# Table of distance to the site's neighbours and change in volume per atom for point defects in crystals that contain nitrogen

For 9 point defects in crystals that contain nitrogen, the distance to the site's neighbours and change in volume per atom were calculated at the MACE-MPA-0 level using MACE. The results are collected in the following table.

```
crystal     crystal structure                      defect  mean distance to neighbours (Å)  change in volume (%)
Zr4C3N                   R-3m   O-doped, cell of 32 atoms                           2.4020                   0.0
Ta3Nb3C2N4                 Cm                    16.7% Si                           2.3858                   2.6
Zr5C3N2                  R-3m  Nb-doped, cell of 30 atoms                           2.2971                  −0.9
W4Mo3N7                 P-6m2                    16.7% Nb                           2.2492                   0.8
Ti3Cr2N5                 R-3m                     6.67% C                           2.0859                   0.0
AlBN2                    P3m1  Mg-doped, cell of 36 atoms                           1.9258                   1.2
Si3N4                  P6_3/m                     12.5% O                           1.8317                   1.4
Al3B4N7                   R3m                     14.3% C                           1.5790                   1.5
ZnSiN2                    R3m                     14.3% B                           1.4184                  −2.7
```

The change in volume per atom ranges from −2.7 % for ZnSiN2 with 14.3% B to 2.6 % for Ta3Nb3C2N4 with 16.7% Si. Knowing the change in volume per atom of a crystal in this table says little about its distance to the site's neighbours.